## Band gap, mean nearest-neighbour distance and energy above the bulk of sheets that contain bromine

All values in the table are calculated results: the band gap, mean nearest-neighbour distance and energy above the bulk of 13 sheets that contain bromine, obtained with rev-vdW-DF2 in VASP.

| crystal | form | band gap (eV) | mean nearest-neighbour distance (Å) | energy above the bulk (J/m²) |
|---|---|---|---|---|
| PbIBr | single layer | 2.69 | 3.123 | 0.19 |
| GeIBr | 2 layers | 1.90 | 2.899 | 0.23 |
| CdBr2 | 2 layers | 2.90 | 2.803 | 0.20 |
| Ag2IBr | 2 layers | 1.15 | 2.784 | 0.23 |
| PdBr2 | 3 layers | 0.00 | 2.642 | 0.36 |
| VBr3 | 2 layers | 0.00 | 2.528 | 0.25 |
| AuBr | 4 layers | 1.42 | 2.501 | 0.26 |
| CrAsBr | 4 layers | 0.00 | 2.480 | 0.41 |
| GaSBr | single layer | 1.39 | 2.464 | 0.24 |
| Cr2Br3Cl3 | 2 layers | 1.22 | 2.407 | 0.24 |
| AlCuPBr | single layer | 0.00 | 2.351 | 0.36 |
| Fe2PBr | 2 layers | 0.00 | 2.349 | 0.53 |
| CoSBr | single layer | 0.00 | 2.286 | 0.28 |

Crystals with a higher energy above the bulk mostly have a smaller band gap. AuBr and Ag2IBr depart from this pattern. The energy above the bulk is higher for AuBr (0.26 J/m²) than for Ag2IBr (0.23 J/m²), yet the band gap of AuBr, at 1.42 eV, is larger than the 1.15 eV found for Ag2IBr.